# Crystals that contain phosphorus: formation energy, density and volume per atom

For 12 crystals that contain phosphorus, we calculated the formation energy, density and volume per atom with PET-OMat-S in UPET, and the results are collected in the table below. The mean atomic mass is not a calculated quantity but follows directly from the chemical formula.

| crystal | structure | formation energy (eV/atom) | density (g/cm³) | volume per atom (Å³) | mean atomic mass (u) |
|---|---|---|---|---|---|
| CaBe2P2 | P-3m1 | -0.751 | 2.48 | 16.06 | 24 |
| NaP | P4/mmm | -0.059 | 2.55 | 17.54 | 27 |
| Al4AsPN2 | Amm2 | -0.679 | 3.24 | 15.51 | 30 |
| B2PN | P-3m1 | 1.145 | 3.53 | 7.83 | 17 |
| Al3Ga2In3P8 | Cm | -0.409 | 3.70 | 22.79 | 51 |
| AlGaAsP | Fmm2 | -0.457 | 3.79 | 22.21 | 51 |
| AlInAsP | Cc | -0.391 | 4.15 | 24.76 | 62 |
| BaLiGaP2 | I-4m2 | -0.808 | 4.24 | 21.60 | 55 |
| Zn3P2 | Ia-3 | -0.179 | 4.55 | 18.83 | 52 |
| AlIn3SbAsP2 | Pmm2 | -0.230 | 4.67 | 28.00 | 79 |
| Cd2PCl | R-3m | -0.401 | 5.21 | 23.22 | 73 |
| Sn4P3 | R-3m | -0.053 | 5.54 | 24.32 | 81 |

Across the table, volume per atom and mean atomic mass broadly rise together. For Al3Ga2In3P8 and BaLiGaP2, the trend does not hold: the volume per atom is 22.79 Å³ for Al3Ga2In3P8 and 21.60 Å³ for BaLiGaP2, whereas the mean atomic mass is 51 u and 55 u, respectively, so the mean atomic mass of Al3Ga2In3P8 is lower. Of the crystals in the table, 3 contain indium. Their mean volume per atom is 25.18 Å³, whereas that of the others is 18.57 Å³.